For 8 crystals of four elements, the table gives the minimum direct gap and effective electron mass as we calculate them with PBEsol, using GPAW 26.7.0 with local orbitals. The crystal structures come from an earlier relaxation with r2SCAN. The column of mean atomic masses needs no calculation, since the formula fixes it.

| crystal | mean atomic mass (u) | minimum direct gap (eV) | electron mass (mₑ) |
|---|---|---|---|
| ZnCd2Te2Se (Imm2) | 104.06 | 0.50 | 0.056 |
| SnPb2Te2Se (P-3m1) | 144.55 | 0.38 | 0.121 |
| Cd2Pb2Te3Se (P3m1) | 137.62 | 1.31 | 0.254 |
| Zr2SiSnO8 (Imm2) | 38.10 | 2.23 | 0.444 |
| Si2GeSnO8 (C2) | 31.29 | 3.42 | 0.635 |
| Si2SnCO8 (C2) | 26.24 | 2.96 | 0.644 |
| TiAlAgTe4 (I-4) | 99.02 | 0.94 | 0.784 |
| Ti2SiSnO8 (Imm2) | 30.88 | 1.43 | 1.352 |

The effective electron mass tends to fall as the mean atomic mass rises: where the mean atomic mass is higher, the effective electron mass is mostly smaller. TiAlAgTe4 and Si2GeSnO8 go against this tendency. The mean atomic mass of TiAlAgTe4 is higher (99.02 u against 31.29 u), yet its effective electron mass is larger (0.784 mₑ against 0.635 mₑ). Among the crystals that contain selenium, 3 in all, the mean effective electron mass is 0.144 mₑ. For the rest it is 0.772 mₑ.